This table holds calculated densities of states near the Fermi level for 11 crystals that contain nickel. The calculations were done in CP2K 2026.2 at the LDA level. Before these calculations, all structures were relaxed with PBE. Mind that the mean atomic mass is not calculated here. It is fixed by the chemical formula.

```
crystal            DOS within 0.2 eV of the Fermi level (states/eV per atom)  mean atomic mass (u)
VNi2 (Immm)                                                              0.9                 56.11
Fe5Ni (Cmmm)                                                             0.8                 56.32
MnNiGe (P6_3/mmc)                                                        0.7                 62.09
InNi4Sb (P-6m2)                                                          0.7                 78.56
MnNiP (P-62m)                                                            0.7                 48.20
Zn4GaNi5 (P4/m)                                                          0.5                 62.47
Al2Ni3Cu3 (R-3m)                                                         0.5                 52.59
AlNi (R-3m)                                                              0.4                 42.84
Co2NiSi6 (Immm)                                                          0.3                 38.34
Co2NiSi6 (P-3m1)                                                         0.2                 38.34
CoNi2Si6 (I4/mmm)                                                        0.2                 38.31
```

If we separate the 3 crystals that contain silicon from the rest, their mean density of states near the Fermi level is 0.2 states/eV per atom, against 0.7 states/eV per atom for the rest. There is a tendency for the density of states near the Fermi level to be higher when the mean atomic mass is higher. Compare InNi4Sb with VNi2. The mean atomic mass of InNi4Sb is higher (78.56 u against 56.11 u), while its density of states near the Fermi level is lower (0.7 states/eV per atom against 0.9 states/eV per atom), contrary to the tendency.